Calculations with r2SCAN in VASP supply the mean nearest-neighbour distance and density of 14 crystals that contain tantalum, and these values make up the table below. The column of mean atomic masses is derived from the formulas and not from the calculations.

| crystal | structure | mean nearest-neighbour distance (Å) | mean atomic mass (u) | density (g/cm³) |
|---|---|---|---|---|
| HfTaSi2 | R-3m | 2.5968 | 103.9 | 9.6 |
| Ta4C3N | Pm-3m | 2.2259 | 96.7 | 14.6 |
| Ti5Ta | P-62m | 2.8944 | 70.0 | 6.6 |
| Ta2Nb2WMoC3N3 | Cm | 2.1853 | 75.5 | 11.8 |
| Ta5V | P2/m | 2.7792 | 159.3 | 15.2 |
| TaBrO2 | P4/mmm | 2.1070 | 73.2 | 6.2 |
| TaRh | P4/mmm | 2.7861 | 141.9 | 15.0 |
| TiTaCu2Ag | I4mm | 2.6917 | 92.8 | 10.3 |
| Hf5Ta | P-62m | 3.0640 | 178.9 | 13.8 |
| TaVW2 | Pmmm | 2.7329 | 149.9 | 15.8 |
| TaNb2AlW4 | P4/mmm | 2.7745 | 141.1 | 14.1 |
| TaWMoC2 | R3m | 2.1425 | 97.0 | 13.4 |
| HfTi2TaSi8 | Pm | 2.5114 | 56.7 | 6.3 |
| Sc2TaNbRu4Si4 | Pm | 2.5238 | 73.4 | 8.0 |

Among these crystals, TaVW2 has the highest density and TaBrO2 the lowest. A higher mean atomic mass is generally accompanied by a higher density in this table. Consider, as a counterexample, Hf5Ta and TaRh. The mean atomic mass is 178.9 u for Hf5Ta and 141.9 u for TaRh, whereas the density is 13.8 g/cm³ and 15.0 g/cm³, so the density of Hf5Ta is lower despite its higher mean atomic mass. The lower density of Hf5Ta compared with TaRh, despite its heavier atoms, is explained entirely by the space the atoms occupy. For Hf5Ta the volume per atom is 21.53 Å³, and for TaRh it is 15.67 Å³. For the 3 crystals that contain titanium, the mean density amounts to 7.7 g/cm³, compared with 12.5 g/cm³ for the remainder of the table.